The table lists the work function and surface energy of 12 films that contain palladium, calculated with r2SCAN in GPAW 26.7.0.

| crystal | crystal structure | film | work function (eV) | surface energy (J/m²) |
|---|---|---|---|---|
| Rb2Pd3Se4(010) | Fddd | 8.5 Å | 4.5 | 0.78 |
| PdRuGe2(010) | Pmn2_1 | 5.8 Å | 4.9 | 2.03 |
| Pd4S(100) | P-42_1c | 10.2 Å | 4.8 | 1.44 |
| PdSn4(110) | Ccce | 8.4 Å | 4.3 | 0.51 |
| Cs2PdPt2Se4(110) | Fmmm | 11.4 Å | 4.0 | 0.81 |
| Pd3Sn(111) | Cu3Au type | 13.8 Å | 4.8 | 1.28 |
| In2Pd(010) | I4/mmm | 5.5 Å | 4.3 | 0.74 |
| LiPd2Ge(110) | Heusler | 8.5 Å | 4.3 | 0.89 |
| PdIrGe(100) | P4/nmm | 9.6 Å | 5.0 | 1.53 |
| Ti2PdPtSi2(100) | Pmn2_1 | 7.6 Å | 4.5 | 2.35 |
| In3Pd2(11-20) | P-3m1 | 4.5 Å | 4.4 | 0.91 |
| Cu2PdSn(010) | P2_1/m | 8.8 Å | 4.7 | 1.02 |

Where the surface energy is higher, the work function is mostly larger too. Counter to this tendency, the work function of Ti2PdPtSi2(100) (4.5 eV) is smaller than that of Pd4S(100) (4.8 eV), even though the surface energy of Ti2PdPtSi2(100) is higher (2.35 J/m² vs 1.44 J/m²). The surface energy ranges from 0.51 J/m² for PdSn4(110) to 2.35 J/m² for Ti2PdPtSi2(100).